## Computed distance to the site's neighbours, change in volume per atom, density of states near the Fermi level and substitution energy across gold-doped crystals that contain palladium

The table lists the distance to the site's neighbours, change in volume per atom, density of states near the Fermi level and substitution energy of 7 gold-doped crystals that contain palladium, calculated with HSE06 in the unnamed plane-wave code.

| crystal | crystal structure | defect | mean distance to neighbours (Å) | change in volume (%) | DOS within 0.4 eV of the Fermi level (states/eV per atom) | substitution energy (eV) |
|---|---|---|---|---|---|---|
| Pd2Si | P-62m | Au-doped, cell of 27 atoms | 2.5196 | 0.8 | 0.14 | 1.37 |
| Cu4Pd | C2/m | Au-doped, cell of 30 atoms | 2.6498 | 0.8 | 0.24 | 0.38 |
| Cu3Pd | Cu3Au type | Au-doped, cell of 32 atoms | 2.6509 | 0.5 | 0.21 | 0.19 |
| AlPd | CsCl type | Au-doped, cell of 32 atoms | 2.6941 | 0.7 | 0.28 | 1.34 |
| Ti2Pd | I4/mmm | Au-doped, cell of 27 atoms | 2.7638 | 0.7 | 0.51 | 0.64 |
| TaPd3 | I4/mmm | Au-doped, cell of 36 atoms | 2.7999 | 0.4 | 0.28 | 0.71 |
| InPd3 | I4/mmm | Au-doped, cell of 32 atoms | 2.8584 | 0.6 | 0.27 | 0.22 |

The density of states near the Fermi level ranges from 0.14 states/eV per atom for Au-doped Pd2Si to 0.51 states/eV per atom for Au-doped Ti2Pd. In most cases, a larger distance to the site's neighbours goes with a higher density of states near the Fermi level. The tendency does not hold for Au-doped InPd3 and Au-doped Ti2Pd. The distance to the site's neighbours of Au-doped InPd3 is larger, 2.8584 Å against 2.7638 Å, but its density of states near the Fermi level, 0.27 states/eV per atom, is lower than that of Au-doped Ti2Pd, 0.51 states/eV per atom. All defects are neutral, and their energies refer to atoms exchanged with the pure elements.